Below you'll find 8 crystals of three elements with their minimum direct gaps. These are calculated values. The method was MS-B86bl, run in VASP. The geometries come from an earlier relaxation with HSE06. That is not the method behind the values here. The mean atomic mass column comes straight from the formula, not from any calculation.

```
crystal	minimum direct gap (eV)	mean atomic mass (u)
ZnSiN2 (Pna2_1)	3.8	30.37
BiFeO3 (R3c)	1.6	62.56
Sr2TiO4 (I4/mmm)	2.6	41.01
Cd2SeS (I-42d)	1.1	83.96
GaSiO3 (P-31m)	4.2	29.16
ZnGeO3 (Pnma)	2.3	37.20
HgZnTe2 (I-42d)	0.2	130.29
MgSiP2 (I-42d)	1.6	28.58
```

Crystals with a larger minimum direct gap mostly have a lower mean atomic mass. It is a tendency, not a strict rule. Sr2TiO4 and MgSiP2 go against this. Sr2TiO4 has the larger minimum direct gap, 2.6 eV against 1.6 eV. Yet its mean atomic mass is higher, 41.01 u against 28.58 u.